Point defects in crystals that contain chlorine: maximum shift of a host atom and defect formation energy

For each of 7 point defects in crystals that contain chlorine, the table shows the maximum shift of a host atom and defect formation energy. These are calculated values (LDA, VASP).

\begin{tabular}{lrrrr}
\hline
crystal & crystal structure & defect & max. shift of a host atom (Å) & defect formation energy (eV) \\
\hline
Li6BrCl5 & P2/m & Cl vacancy (site 2 of 3), cell of 23 atoms & 0.019 & 5.00 \\
Li3ClO & Pm-3m & O vacancy, cell of 39 atoms & 0.060 & 7.45 \\
K2MoCl6 & Fm-3m & K vacancy, cell of 35 atoms & 0.063 & 3.56 \\
CrClO & – & Cl vacancy, sheet, cell of 23 atoms & 0.086 & 3.11 \\
Cs2SnCl6 & Fm-3m & Cl vacancy, cell of 35 atoms & 0.123 & 2.52 \\
Na3ClO & Pm-3m & Na vacancy, cell of 34 atoms & 0.440 & 2.96 \\
CaClF & P4/nmm & Cl interstitial, +0.75\% biaxial strain in the (001) plane, cell of 25 atoms & 2.462 & 3.03 \\
\hline
\end{tabular}

By maximum shift of a host atom, the Cl interstitial in CaClF comes out on top with 2.462 Å and the Cl vacancy in Li6BrCl5 at the bottom with 0.019 Å. Where the defect formation energy is higher, the maximum shift of a host atom is usually smaller. Compare the Cl interstitial in CaClF and the Cl vacancy in Cs2SnCl6. The defect formation energy is 3.03 eV for the Cl interstitial in CaClF and 2.52 eV for the Cl vacancy in Cs2SnCl6, so the Cl interstitial in CaClF has the higher defect formation energy. Still, its maximum shift of a host atom of 2.462 Å is larger than the 0.123 Å of the Cl vacancy in Cs2SnCl6. All defects here are neutral, and their energies assume atoms are exchanged with the pure elements.